I ran PBE calculations in the unnamed code on 14 films that contain molybdenum to get their density of states near the Fermi level, surface energy and mean nearest-neighbour distance. The table gives the results.

| crystal | crystal structure | film | DOS within 0.2 eV of the Fermi level (states/eV per atom) | surface energy (J/m²) | mean nearest-neighbour distance (Å) |
|---|---|---|---|---|---|
| TiNbMo2(010) | Imm2 | 8.9 Å | 1.1 | 2.38 | 2.641 |
| WMoSi2Ge2(100) | Cmmm | 4.7 Å | 0.7 | 1.75 | 2.610 |
| W2MoSi6(010) | Fmmm | 15.7 Å | 0.3 | 2.44 | 2.578 |
| WMoSi3Ge(010) | Amm2 | 4.6 Å | 0.7 | 2.00 | 2.548 |
| ReMoTe2S2(110) | Imm2 | 5.1 Å | 0.4 | 0.45 | 2.483 |
| Co3Mo(0001) | P6_3/mmc | 4.1 Å | 1.3 | 2.51 | 2.403 |
| GaMo4S8(001) | F-43m | 9.8 Å | 0.3 | 0.37 | 2.326 |
| NiMoP2(10-10) | P6_3/mmc | 11.6 Å | 0.5 | 1.61 | 2.319 |
| Ta3Mo3N4(110) | P4mm | 4.3 Å | 0.9 | 1.92 | 2.105 |
| MoC(11-20) | WC type | 5.8 Å | 0.6 | 3.32 | 2.091 |
| VMoN2(10-10) | P6_3/mmc | 7.3 Å | 0.5 | 2.47 | 2.047 |
| WMoN(110) | Imma | 7.5 Å | 0.6 | 2.62 | 2.032 |
| Ti2Mo2CN(100) | I-4m2 | 4.2 Å | 0.7 | 1.80 | 2.026 |
| MoSiC2(11-20) | P3m1 | 7.8 Å | 0.5 | 1.90 | 1.897 |

The largest mean nearest-neighbour distance here belongs to TiNbMo2(010), at 2.641 Å. At the other end is MoSiC2(11-20), with 1.897 Å. There is no clear tendency linking the mean nearest-neighbour distance to the surface energy among these crystals. A similar surface energy does not mean a similar mean nearest-neighbour distance here: W2MoSi6(010) has 2.44 J/m² and 2.578 Å, VMoN2(10-10) has 2.47 J/m² and 2.047 Å.